The table below lists the maximum gap near the Fermi level and outward shift of the neighbours of 12 point defects in crystals that contain silicon, all calculated with r2SCAN+D3(BJ)-ATM in the unnamed code.

```
crystal        crystal structure                                               defect  max. gap near the Fermi level (eV)  mean outward shift of neighbours (Å)
GaCuSiSe4                    I-4                         Si vacancy, cell of 34 atoms                                 1.2                                  -0.5
SnSiO4                    C222_1                         Si vacancy, cell of 23 atoms                                 1.2                                  -0.3
Y2Si2O7                     C2/m            O vacancy (site 2 of 3), cell of 32 atoms                                 4.6                                  -0.3
Zr2HfTiSi4O16                 C2            O vacancy (site 3 of 8), cell of 23 atoms                                 1.3                                  -0.2
HfPtSi              half-Heusler                         Pt vacancy, cell of 23 atoms                                 0.8                                  -0.1
ScInSiGeO7                    P1            O vacancy (site 6 of 7), cell of 32 atoms                                 2.7                                  -0.1
MgZnSi2N4                     Pc                  Zn-on-Mg antisite, cell of 32 atoms                                 4.0                                   0.0
SiGe4SnN8                    I-4  N vacancy (next to 2 Ge and 1 Si), cell of 27 atoms                                 0.9                                   0.0
SiGe9                        I-4                  Ge-on-Si antisite, cell of 40 atoms                                 0.6                                   0.0
SiGeSn2O8                     P2                  Sn-on-Ge antisite, cell of 48 atoms                                 3.1                                   0.1
MgSiO3                       R3c                         Si vacancy, cell of 39 atoms                                 5.9                                   0.2
Si2GeN4                     Imma           Si vacancy (4-fold site), cell of 27 atoms                                 1.6                                   0.3
```

Taken side by side, the outward shift of the neighbours and the maximum gap near the Fermi level of these crystals scatter without a clear pattern. For the 6 crystals that contain oxygen, the maximum gap near the Fermi level averages 3.1 eV, compared with 1.5 eV for all the others. The maximum gap near the Fermi level spans the range from 0.6 eV for the Ge-on-Si antisite in SiGe9 to 5.9 eV for the Si vacancy in MgSiO3.